This table contains calculated values of formation energy and volume per atom for 13 crystals that contain cobalt. All calculations were done in VASP using PBE.

```
crystal              formation energy (eV/atom)  volume per atom (Å³)
LaPrCo4P4 (P4/mmm)                       −0.999                  15.8
Ba7Co4Ge9 (Fmm2)                         −0.392                  27.6
Nb3Mn2CoB (Fd-3m)                        −0.151                  14.0
KCo4Ge2 (I4/mcm)                          0.077                  15.4
V2CoP2 (Pnnm)                            −0.525                  12.4
CoPd2Si6 (I4/mmm)                        −0.303                  15.0
Al3CoPtIr (P4mm)                         −0.813                  13.4
TiCoNi2 (Amm2)                           −0.391                  11.6
Sc6Tl16Co7 (I4/mmm)                       0.144                  20.9
ZrTi7Co8 (I4/mmm)                        −0.369                  13.6
ZrCrCo2 (P6_3mc)                         −0.115                  13.7
Al2CoNi2 (I4/mmm)                        −0.513                  11.6
CoPtB2 (Amm2)                            −0.101                   9.4
```

The volume per atom is largest for Ba7Co4Ge9 (27.6 Å³) and smallest for CoPtB2 (9.4 Å³). A clear trend of the volume per atom with the formation energy is not found for these crystals. Ba7Co4Ge9 and TiCoNi2 have nearly the same formation energy (−0.392 eV/atom and −0.391 eV/atom) but clearly different volumes per atom (27.6 Å³ and 11.6 Å³).